### Point defects in crystals that contain gold: calculated maximum shift of a host atom and defect formation energy

Covered here: 12 point defects in crystals that contain gold, each with its maximum shift of a host atom and defect formation energy as calculated by MACE-MPA-0 in MACE.

| crystal | crystal structure | defect | max. shift of a host atom (Å) | defect formation energy (eV) |
|---|---|---|---|---|
| NaAu2 | I4_1/amd | Au vacancy, −0.5% biaxial strain in the (001) plane, cell of 23 atoms | 0.074 | 0.26 |
| NiAu | R-3m | Au-on-Ni antisite, cell of 32 atoms | 0.088 | 0.14 |
| LuInAu2 | Heusler | Lu-on-In antisite, cell of 32 atoms | 0.090 | -0.68 |
| InAuO2 | R-3m | O vacancy, cell of 27 atoms | 1.005 | 2.90 |
| Cd8Au5 | I-43m | Cd-on-Au antisite (13-fold site), cell of 26 atoms | 0.157 | 0.50 |
| CsAuBr3 | I4/mmm | Au vacancy (4-fold site), cell of 29 atoms | 0.664 | 0.93 |
| ZnAu | CsCl type | B interstitial, cell of 33 atoms | 0.500 | 2.70 |
| La2AuPt3Si4 | Amm2 | N interstitial, cell of 31 atoms | 0.202 | 0.23 |
| AuO | C2/c | Au vacancy (next to 4 O), cell of 31 atoms | 0.332 | 1.21 |
| RbLaAu4O8 | I-4 | Au interstitial, cell of 29 atoms | 0.867 | 2.95 |
| AlAuO2 | P6_3/mmc | H interstitial, cell of 33 atoms | 0.102 | 0.74 |
| Ga2InAu2 | P6_3/mmc | Ga vacancy, cell of 29 atoms | 0.112 | 0.89 |

In general, a higher defect formation energy goes with a larger maximum shift of a host atom in this table. The H interstitial in AlAuO2 and the N interstitial in La2AuPt3Si4 run against this tendency: the H interstitial in AlAuO2 has the higher defect formation energy of the two (0.74 eV against 0.23 eV), yet its maximum shift of a host atom is smaller (0.102 Å against 0.202 Å). At 1.005 Å, the maximum shift of a host atom of the O vacancy in InAuO2 is the largest listed. The Au vacancy in NaAu2 sits at the other end with 0.074 Å.